This page collects the calculated band gaps of 10 crystals that contain arsenic, obtained with PBEsol+D3 in GPAW. The geometries used here were relaxed with r2SCAN beforehand. Mean atomic masses come from the formulas, not from the calculations.

```
crystal,structure,mean atomic mass (u),band gap (eV)
AlInAs2,I-42d,72.9,0.72
Ga3As2N,Cmc2_1,62.2,0.68
AlBAs2,Cm,46.9,0.44
CdHgAs4,F222,102.1,0.00
AlGa4As4P,Imm2,63.7,0.92
Al3SbAs2,C222_1,58.8,1.24
LuCdCuAs2,P3m1,100.2,0.00
Ag3AsSe4,Pmn2_1,89.3,0.00
GaAs,wurtzite,72.3,0.44
LuZnCuAs2,P3m1,90.7,0.00
```

Crystals that contain aluminium (4 in the table) average 0.83 eV in band gap, the rest 0.19 eV. On the whole, the band gap is smaller where the mean atomic mass is higher. Not all crystals follow this. AlGa4As4P has a higher mean atomic mass than AlBAs2 (63.7 u against 46.9 u) but a larger band gap (0.92 eV against 0.44 eV).